The table lists the band gaps of 15 crystals that contain sulfur, calculated with WC in Quantum ESPRESSO 7.5. All structures had been relaxed beforehand with PBEsol. The mean atomic mass is not a calculated result. It follows directly from the formula.

| crystal | band gap (eV) | mean atomic mass (u) |
|---|---|---|
| Tl2Ni3S2 (R-3m) | 0.0 | 93 |
| BaZrS3 (P3m1) | 1.2 | 65 |
| CdHg2Te2S (P3m1) | 0.0 | 133 |
| ZnS (P6_3/mmc) | 1.5 | 49 |
| MgZnSeS (I2_12_12_1) | 2.1 | 50 |
| Li3SbS3 (R-3) | 2.0 | 34 |
| TiPbSO2 (P4mm) | 0.9 | 64 |
| Zn3Cd3TeS5 (P3m1) | 0.0 | 68 |
| ScBi3S2O4 (Amm2) | 1.5 | 80 |
| Mg3ZnSe3S (Amm2) | 1.3 | 51 |
| ZnHg2Te2S (P3m1) | 0.0 | 126 |
| Zn4TeSe2S (P3m1) | 0.3 | 72 |
| Pb5Se2S3 (R-3m) | 0.2 | 129 |
| Mg3ZnSe2S2 (Cmmm) | 1.1 | 45 |
| InAgS2 (R-3m) | 0.0 | 72 |

The band gap and the mean atomic mass tend to move in opposite directions: a larger band gap usually comes with a lower mean atomic mass. The tendency does not hold for ScBi3S2O4 and TiPbSO2. Although ScBi3S2O4 has a larger band gap (1.5 eV against 0.9 eV), its mean atomic mass of 80 u is higher than the 64 u of TiPbSO2.